**Calculated bulk modulus, elastic constant C33, band gap and Young's modulus of crystals that contain phosphorus**

The table lists the bulk modulus, elastic constant C33, band gap and Young's modulus of 8 crystals that contain phosphorus, calculated with LDA in the unnamed code.

```
crystal	structure	bulk modulus (GPa)	C33 (GPa)	band gap (eV)	Young's modulus (GPa)
Ga2AsP	R3m	81.84	168.47	1.0	126
AlGa4In3P8	R3m	81.13	161.81	1.0	112
ZrPI	P3m1	34.47	51.62	1.3	61
ZrPCl	P3m1	33.99	40.65	1.6	55
InPS4	I-4	27.46	39.65	2.1	37
BiPS4	I-4	37.21	33.84	0.8	25
Li3PSe4	I-42m	32.46	33.52	1.8	25
B2PN	P-6m2	96.06	30.51	0.0	123
```

The highest bulk modulus belongs to B2PN (96.06 GPa). The lowest belongs to InPS4 (27.46 GPa). Crystals with a larger band gap mostly have a lower bulk modulus. The tendency fails for Ga2AsP and BiPS4. Although Ga2AsP has the larger band gap, 1.0 eV against 0.8 eV, its bulk modulus of 81.84 GPa is higher than the 37.21 GPa of BiPS4.